Each row is one of 11 crystals of space group P6_3/mmc that contain gold. The columns give volume per atom and formation energy. Every value was calculated with PET-OMAD-S, using UPET.

<table>
<tr><th>crystal</th><th>volume per atom (Å³)</th><th>formation energy (eV/atom)</th></tr>
<tr><td>RbAuTe</td><td>33.025</td><td>−0.606</td></tr>
<tr><td>KAuTe</td><td>30.757</td><td>−0.601</td></tr>
<tr><td>MgAlAu2</td><td>17.605</td><td>−0.526</td></tr>
<tr><td>Cs3AuSe</td><td>52.694</td><td>−0.521</td></tr>
<tr><td>NaAuTe</td><td>26.178</td><td>−0.461</td></tr>
<tr><td>K5AuAs2</td><td>33.610</td><td>−0.421</td></tr>
<tr><td>Mg3Au</td><td>19.844</td><td>−0.395</td></tr>
<tr><td>InAu2</td><td>18.656</td><td>−0.099</td></tr>
<tr><td>Au2Sn</td><td>19.593</td><td>−0.045</td></tr>
<tr><td>Ag3Au</td><td>16.691</td><td>−0.032</td></tr>
<tr><td>AgAu2</td><td>17.107</td><td>0.048</td></tr>
</table>

- For formation energy, AgAu2 leads with 0.048 eV/atom. RbAuTe comes last with −0.606 eV/atom.
- The trend is negative. A larger volume per atom usually comes with a lower formation energy.
- K5AuAs2 and MgAlAu2 form an exception. K5AuAs2 has a larger volume per atom (33.610 Å³ against 17.605 Å³). Its formation energy is higher all the same (−0.421 eV/atom against −0.526 eV/atom).
- Mean formation energy: −0.556 eV/atom for the 3 crystals that contain tellurium, −0.249 eV/atom for all others.